## Effective hole mass and refractive index across a set of crystals that contain gallium

For 6 crystals that contain gallium, the table gives the effective hole mass and refractive index obtained from r2SCAN calculations in the unnamed plane-wave code. The crystal structures had been relaxed with PBEsol before these calculations.

<table>
<tr><th>crystal</th><th>hole mass (mₑ)</th><th>long-wavelength refractive index</th></tr>
<tr><td>ScAl3Ga2N6 (Cm)</td><td>2.779</td><td>2.3</td></tr>
<tr><td>GaInC3N6 (R3c)</td><td>1.926</td><td>2.0</td></tr>
<tr><td>GaAlN2 (P3m1)</td><td>0.697</td><td>2.2</td></tr>
<tr><td>GaInS3 (R-3)</td><td>0.645</td><td>2.9</td></tr>
<tr><td>AlGa2InS6 (R3)</td><td>0.624</td><td>2.8</td></tr>
<tr><td>GaAlP2 (Pmc2_1)</td><td>0.369</td><td>2.9</td></tr>
</table>

Crystals with a higher refractive index mostly have a smaller effective hole mass. The tendency does not hold for ScAl3Ga2N6 and GaInC3N6. Of the two, ScAl3Ga2N6 has the higher refractive index (2.3 against 2.0), while its effective hole mass is larger: 2.779 mₑ against 1.926 mₑ. The largest effective hole mass in the table belongs to ScAl3Ga2N6 (2.779 mₑ), the smallest to GaAlP2 (0.369 mₑ). On average, the effective hole mass is 1.801 mₑ for the 3 crystals that contain nitrogen and 0.546 mₑ for the rest.